The following table contains calculated values of substitution energy and distance to the site's neighbours for 10 silicon-doped crystals. The calculations were carried out in UPET with PET-OMat-S.

| crystal | crystal structure | defect | substitution energy (eV) | mean distance to neighbours (Å) |
|---|---|---|---|---|
| ZnAl6 | R-3m | Si-doped, cell of 28 atoms | 0.48 | 2.8253 |
| AlSb | wurtzite | Si-doped, cell of 36 atoms | 1.11 | 2.6542 |
| Cr3Ga | Pm-3n | Si-doped, cell of 32 atoms | -1.54 | 2.5220 |
| AlGa2As3 | Cm | Si-doped, cell of 24 atoms | 1.30 | 2.4419 |
| Al6C3N2 | R-3m | Si-doped, cell of 44 atoms | 3.62 | 2.2890 |
| K2SnAs2S6 | P-3 | Si-doped, cell of 33 atoms | -0.14 | 2.0531 |
| In2BP2N | P3m1 | Si-doped, cell of 24 atoms | -0.63 | 1.7624 |
| C | diamond | Si-doped, cell of 54 atoms | 4.28 | 1.7337 |
| YNbGe2O8 | I-4 | Si-doped, cell of 24 atoms | -2.83 | 1.6885 |
| InBO3 | R-3c | Si-doped, cell of 40 atoms | 1.42 | 1.5898 |

Of all crystals in the table, Si-doped ZnAl6 has the largest distance to the site's neighbours, 2.8253 Å, while Si-doped InBO3 has the smallest distance to the site's neighbours, 1.5898 Å. The substitution energy does not follow the distance to the site's neighbours in any clear way for the crystals listed here.

Clearly different values of substitution energy are obtained for Si-doped In2BP2N (-0.63 eV) and Si-doped C (4.28 eV), even though their distance to the site's neighbours is nearly the same (1.7624 Å and 1.7337 Å). The 4 crystals that contain aluminium have a mean distance to the site's neighbours of 2.5526 Å. For the others, a mean of 1.8916 Å is found.

Neutral defects are assumed, and the defect energies are calculated for atoms exchanged with the pure elements.